For 11 germanium vacancies, the table gives the defect formation energy and density of states near the Fermi level that GPAW 26.7.0 yields at the PBE level.

```
crystal    crystal structure                                      defect  defect formation energy (eV)  DOS within 0.4 eV of the Fermi level (states/eV per atom)
Ti9WGe6                 Amm2  Ge vacancy (site 4 of 4), cell of 31 atoms                         3.479                                                      0.833
FeGe                  P6/mmm  Ge vacancy (site 1 of 2), cell of 35 atoms                         2.152                                                      0.761
Ti4Si3Ge                Fmmm                Ge vacancy, cell of 31 atoms                         1.775                                                      0.728
Zr3Ag4Ge2              P-62m                Ge vacancy, cell of 26 atoms                         2.704                                                      0.579
Hf2Ge                 I4/mcm                Ge vacancy, cell of 23 atoms                         3.157                                                      0.563
WSiGe                   I4mm                Ge vacancy, cell of 26 atoms                         1.772                                                      0.347
Ge5Sn                   P3m1  Ge vacancy (site 5 of 5), cell of 23 atoms                         1.360                                                      0.253
Si3Ge                    R-3                Ge vacancy, cell of 31 atoms                         1.730                                                      0.203
Si3Ge4Sn                 R3m  Ge vacancy (site 4 of 4), cell of 31 atoms                         1.016                                                      0.187
CaBe2Ge2              P4/nmm  Ge vacancy (4-fold site), cell of 29 atoms                         0.844                                                      0.166
Si2Ge3C3                P3m1  Ge vacancy (site 2 of 3), cell of 31 atoms                        −2.040                                                      0.143
```

A higher density of states near the Fermi level tends to go with a higher defect formation energy in this set. The Ge vacancy in FeGe and the Ge vacancy in Hf2Ge run against this tendency: the Ge vacancy in FeGe has the higher density of states near the Fermi level of the two (0.761 states/eV per atom against 0.563 states/eV per atom), yet its defect formation energy, 2.152 eV, is lower than that of the Ge vacancy in Hf2Ge, 3.157 eV. The density of states near the Fermi level ranges from 0.143 states/eV per atom for the Ge vacancy in Si2Ge3C3 to 0.833 states/eV per atom for the Ge vacancy in Ti9WGe6. The defects are neutral, and their energies refer to atoms exchanged with the pure elements.